Calculations with TPSS in VASP 6.6.1 supply the maximum atomic spin moment and maximum gap near the Fermi level of 8 point defects in crystals that contain yttrium, and the table collects the results. It should be kept in mind that the geometries come from a prior relaxation with r2SCAN.

```
crystal    crystal structure                                      defect  max. spin moment of an atom (μB)  max. gap near the Fermi level (eV)
LuYTa2O8                  P2                  Ti-doped, cell of 24 atoms                             0.118                                3.66
YAlO3                   R-3c                                     16.7% N                             0.497                                3.13
YNbO4                   P2/c                  Ti-doped, cell of 24 atoms                             0.827                                2.83
YVO4                  I4_1/a                   W-doped, cell of 24 atoms                             0.401                                2.80
Y2TaNbO8                  C2   Y vacancy (site 1 of 2), cell of 23 atoms                             0.545                                2.48
YTaO4                   P2/c                                     12.5% N                             0.516                                2.27
YInO3                    R32                 Y vacancy, cell of 29 atoms                             0.622                                2.04
YSc2In3N6                 Cm  Sc vacancy (site 1 of 2), cell of 23 atoms                             0.336                                0.52
```

Of all the crystals in the table, Ti-doped LuYTa2O8 has the largest maximum gap near the Fermi level, at 3.66 eV, whereas the Sc vacancy in YSc2In3N6 has the smallest maximum gap near the Fermi level, at 0.52 eV. No clear trend emerges when the maximum atomic spin moment is set against the maximum gap near the Fermi level for the crystals listed here. Ti-doped YNbO4 and W-doped YVO4 have nearly the same maximum gap near the Fermi level, 2.83 eV and 2.80 eV, yet their maximum atomic spin moment differs clearly, at 0.827 μB and 0.401 μB respectively.